Maximum shift of a host atom, maximum gap near the Fermi level and defect formation energy of copper interstitials

For this exercise I calculated the maximum shift of a host atom, maximum gap near the Fermi level and defect formation energy of 10 copper interstitials with PBE, running VASP 6.6.1, and collected the results in the table below.

```
crystal     crystal structure                             defect  max. shift of a host atom (Å)  max. gap near the Fermi level (eV)  defect formation energy (eV)
La3CuGeSe7               P6_3  Cu interstitial, cell of 25 atoms                           0.33                               0.694                          1.36
Si4Ge                      Cm  Cu interstitial, cell of 31 atoms                           0.06                               0.336                          1.52
MgSe                rock salt  Cu interstitial, cell of 55 atoms                           0.26                               1.689                          1.83
Zr3Ge3N8                   C2  Cu interstitial, cell of 29 atoms                           0.26                               1.157                          2.47
MgZn3S4                  P3m1  Cu interstitial, cell of 33 atoms                           0.13                               1.977                          2.78
ZnS               zinc blende  Cu interstitial, cell of 33 atoms                           0.09                               1.717                          2.92
AlIn3O6                    R3  Cu interstitial, cell of 41 atoms                           0.32                               0.320                          3.51
Lu2TaNbO8                  P2  Cu interstitial, cell of 25 atoms                           0.23                               1.844                          4.10
ZnSiN2                    R3m  Cu interstitial, cell of 29 atoms                           0.22                               0.417                          4.93
Ge3N4                   I-43d  Cu interstitial, cell of 29 atoms                           0.37                               1.763                          5.49
```

In this table, defect formation energy and maximum shift of a host atom are not related in any clear way. The largest maximum shift of a host atom in the table belongs to the Cu interstitial in Ge3N4 (0.37 Å), the smallest to the Cu interstitial in Si4Ge (0.06 Å).

Each defect is neutral, and its energy counts atoms as exchanged with the pure elements.